# Films that contain thallium compared by minimum direct gap and mean nearest-neighbour distance

For 9 films that contain thallium, the minimum direct gap and mean nearest-neighbour distance were calculated with PBE, using Quantum ESPRESSO 7.5. The results are collected in the table that follows.

| crystal | crystal structure | film | minimum direct gap (eV) | mean nearest-neighbour distance (Å) |
|---|---|---|---|---|
| TlBr(001) | rock salt | 6.8 Å | 3.04 | 3.128 |
| CsTlICl(110) | P4mm | 10.6 Å | 2.92 | 3.214 |
| TlCl(001) | rock salt | 9.8 Å | 2.89 | 3.183 |
| CsTlI2(10-10) | P-3m1 | 4.5 Å | 2.77 | 3.523 |
| TaTlS3(010) | Pnma | 7.1 Å | 2.09 | 2.418 |
| ScTlS2(11-20) | P6_3/mmc | 9.5 Å | 1.46 | 2.640 |
| AlGaTlP3(010) | Imm2 | 8.0 Å | 1.13 | 2.407 |
| TlBi(110) | zinc blende | 5.0 Å | 0.72 | 2.998 |
| VTlC2(11-20) | R3m | 3.5 Å | 0.41 | 1.906 |

The spread in minimum direct gap is bounded by VTlC2(11-20), at 0.41 eV, and TlBr(001), at 3.04 eV. As a rule, though not without exceptions, the mean nearest-neighbour distance rises with the minimum direct gap. One departure from the rule concerns TlBr(001) and CsTlI2(10-10). Although TlBr(001) has the larger minimum direct gap (3.04 eV, compared with 2.77 eV), its mean nearest-neighbour distance of 3.128 Å is smaller than the 3.523 Å of CsTlI2(10-10). One more counterexample is found in TaTlS3(010) and TlBi(110). Even though TaTlS3(010) has the larger minimum direct gap of the two (2.09 eV versus 0.72 eV), the mean nearest-neighbour distance of TaTlS3(010) is smaller, at 2.418 Å compared with 2.998 Å.